**Calculated maximum shift of a host atom, density of states near the Fermi level, outward shift of the neighbours and defect formation energy of carbon vacancies**

This entry collects the maximum shift of a host atom, density of states near the Fermi level, outward shift of the neighbours and defect formation energy of 10 carbon vacancies. The values are results of PBE calculations performed with the unnamed code.

```
crystal     crystal structure                                               defect  max. shift of a host atom (Å)  DOS within 0.4 eV of the Fermi level (states/eV per atom)  mean outward shift of neighbours (Å)  defect formation energy (eV)
TiAlWC                    R3m                          C vacancy, cell of 27 atoms                          0.073                                                      0.627                                 −0.04                          2.03
La2C3                   I-43d                          C vacancy, cell of 39 atoms                          0.362                                                      0.570                                 −0.24                          0.53
Hf2W2C3                  R-3m   C vacancy (next to 3 Hf and 3 W), cell of 27 atoms                          0.105                                                      0.511                                  0.03                          1.29
TiNb3C2N2               P-6m2                          C vacancy, cell of 31 atoms                          0.084                                                      0.465                                  0.03                          0.93
ZrTa3C4                P2_1/m  C vacancy (next to 5 Ta and 1 Zr), cell of 31 atoms                          0.086                                                      0.317                                  0.07                          0.64
GeSn2C                  P-4m2                          C vacancy, cell of 31 atoms                          0.290                                                      0.301                                 −0.11                         −1.84
ZrTi2C3                 P-3m1  C vacancy (next to 3 Ti and 3 Zr), cell of 23 atoms                          0.097                                                      0.249                                  0.07                          0.98
Zr4WC5                   R-3m            C vacancy (site 3 of 3), cell of 29 atoms                          0.276                                                      0.216                                  0.18                         −0.40
Si5Ge3SnC3                 Cm           C vacancy (next to 3 Si), cell of 23 atoms                          0.778                                                      0.173                                  0.54                          0.42
ZrHfAl4C5                 R3m            C vacancy (site 1 of 5), cell of 32 atoms                          0.166                                                      0.151                                  0.14                          0.82
```

A tendency is apparent: the outward shift of the neighbours is mostly smaller in those crystals where the density of states near the Fermi level is higher. Compare the C vacancy in Hf2W2C3 and the C vacancy in GeSn2C: the density of states near the Fermi level is higher for the C vacancy in Hf2W2C3 (0.511 states/eV per atom against 0.301 states/eV per atom), whereas the outward shift of the neighbours of the C vacancy in Hf2W2C3 is larger (0.03 Å against −0.11 Å). This does not follow the tendency.

Of the crystals listed, 4 contain zirconium. Their mean density of states near the Fermi level is 0.233 states/eV per atom, compared with 0.441 states/eV per atom for the others. Of the crystals in the table, the C vacancy in TiAlWC has the highest density of states near the Fermi level, at 0.627 states/eV per atom, and the C vacancy in ZrHfAl4C5 the lowest, at 0.151 states/eV per atom.

The defects are neutral, and their energies refer to atoms exchanged with the pure elements.